Using FLEUR MaX-R8.1 at the LDA level, the band gaps were computed for 17 crystals that contain arsenic, and the table below reports them. The geometries entering the workflow had already been relaxed using PBEsol, not the method of the property calculations. The mean atomic mass is not a calculated result. It follows directly from the chemical formula.

```
crystal,structure,mean atomic mass (u),band gap (eV)
GaIn2Sb2As,P3m1,103,0.000
CdSn2As2,R-3m,100,0.000
AlIn2Sb2As,P3m1,96,0.000
GaTlAsP,Pmm2,95,0.000
In2AsP,R-3m,84,0.000
NaSn2As2,R-3m,82,0.000
Ga2InAs3,I-4m2,80,0.000
Ga4As3P,Pmm2,67,0.570
Mg2AsI,P3m1,63,1.449
SrZnAsF,P4/nmm,62,0.605
Al6Sb3As2P,P31m,59,0.206
Al4SbAs3,I-42m,57,1.017
MgSiAs2,I-42d,51,1.085
Al4SbAsP2,Pmm2,46,0.461
Al5GaAsPN4,P3,31,0.546
LiBeAs,P4/nmm,30,0.965
Li2Mg2AsP,P-4m2,28,1.197
```

Across the table, crystals with a higher mean atomic mass mostly have a smaller band gap, although the link is not strict. A counterexample appears with Mg2AsI and Al5GaAsPN4: with 63 u against 31 u, Mg2AsI has the higher mean atomic mass, and still its band gap is larger, at 1.449 eV compared with 0.546 eV.